We start from 9 crystals that contain germanium. For each of them the table gives the bulk modulus, mean nearest-neighbour distance and shear modulus, calculated at the rev-vdW-DF2 level with CP2K 2026.2.

```
crystal      structure  bulk modulus (GPa)  mean nearest-neighbour distance (Å)  shear modulus (GPa)
GePbSe2            R3m                26.9                                2.740                15.27
Ge4TeSe2S           Pm                28.0                                2.576                15.78
GeSn              R-3m                40.2                                2.676                20.04
GeSn       zinc blende                42.6                                2.701                27.02
GeS                R3m                43.8                                2.570                28.56
Ge2TeSe         P4/mmm                52.6                                2.940                39.54
SiGe              R-3m                73.2                                2.417                54.87
Ge3C               R3m                80.0                                2.156                50.09
GeC3             P-4m2               247.5                                1.732               226.90
```

In most cases, the crystal with the higher bulk modulus has the smaller mean nearest-neighbour distance. The tendency does not hold for Ge2TeSe and Ge4TeSe2S. The bulk modulus of Ge2TeSe is higher, 52.6 GPa against 28.0 GPa, but its mean nearest-neighbour distance, 2.940 Å, is larger than that of Ge4TeSe2S, 2.576 Å.